### Table: elastic constant C44, elastic constant C12, longitudinal speed of sound and Poisson's ratio of crystals that contain caesium

The table below lists 6 crystals that contain caesium with their elastic constant C44, elastic constant C12, longitudinal speed of sound and Poisson's ratio. All values were calculated with SCAN in VASP.

```
crystal	structure	C44 (GPa)	C12 (GPa)	longitudinal speed of sound (km/s)	Poisson's ratio
CsI	rock salt	2.29	1	2.1	0.2813
CsPbCl3	cubic perovskite	5.45	9	3.2	0.3193
CsF	rock salt	7.32	14	3.0	0.3191
CsHgCl3	cubic perovskite	11.15	26	3.3	0.3430
CsCaCl3	cubic perovskite	12.15	12	4.2	0.2613
CsCuCl3	cubic perovskite	28.49	31	4.2	0.2651
```

On the whole, a higher elastic constant C44 tends to come with a higher elastic constant C12. An exception: CsCaCl3 has an elastic constant C44 of 12.15 GPa and CsF one of 7.32 GPa, so the elastic constant C44 of CsCaCl3 is higher. Even so, the elastic constant C12 of CsCaCl3 (12 GPa) is lower than that of CsF (14 GPa).